## Computed mean nearest-neighbour distance and density of states near the Fermi level of crystals of space group P4/mmm

For 11 crystals of space group P4/mmm, mean nearest-neighbour distance and density of states near the Fermi level were calculated with PBEsol in Quantum ESPRESSO. The table sums up what came out. Mean atomic mass is listed for reference only. It comes from the formula, not from the calculations.

| crystal | mean nearest-neighbour distance (Å) | mean atomic mass (u) | DOS within 0.2 eV of the Fermi level (states/eV per atom) |
|---|---|---|---|
| KLaTa2O6 | 2.16 | 63.6 | 0.267 |
| MgZr2Ti | 2.98 | 63.7 | 0.934 |
| Sr2CrCuO4 | 2.11 | 44.3 | 0.350 |
| ZrNbO4 | 2.16 | 41.4 | 0.717 |
| TiNbRu6 | 2.69 | 93.4 | 1.206 |
| ZrNbN2 | 2.23 | 53.0 | 0.434 |
| V2InAgO6 | 2.03 | 42.1 | 0.388 |
| CuSnPF | 2.23 | 58.1 | 0.144 |
| SrCoPO2 | 2.21 | 41.9 | 0.793 |
| Ti3Co2Cu | 2.55 | 54.2 | 1.175 |
| Co6WMo | 2.50 | 79.2 | 0.829 |

For density of states near the Fermi level, the range runs from 0.144 states/eV per atom for CuSnPF up to 1.206 states/eV per atom for TiNbRu6. Sorting by mean nearest-neighbour distance mostly sorts by density of states near the Fermi level as well: crystals with a larger mean nearest-neighbour distance generally show a higher density of states near the Fermi level. CuSnPF and ZrNbO4 are a case where it does not hold. CuSnPF has 2.23 Å for mean nearest-neighbour distance and ZrNbO4 has 2.16 Å, yet the density of states near the Fermi level of CuSnPF is lower, at 0.144 states/eV per atom against 0.717 states/eV per atom. Another exception is KLaTa2O6 compared with V2InAgO6. KLaTa2O6 has the larger mean nearest-neighbour distance (2.16 Å against 2.03 Å), yet its density of states near the Fermi level of 0.267 states/eV per atom is lower than the 0.388 states/eV per atom of V2InAgO6. For density of states near the Fermi level, the mean is 1.105 states/eV per atom across the 3 crystals that contain titanium and 0.490 states/eV per atom across the others. The mean nearest-neighbour distance hardly differs between CuSnPF (2.23 Å) and SrCoPO2 (2.21 Å), while the density of states near the Fermi level clearly does (0.144 states/eV per atom and 0.793 states/eV per atom).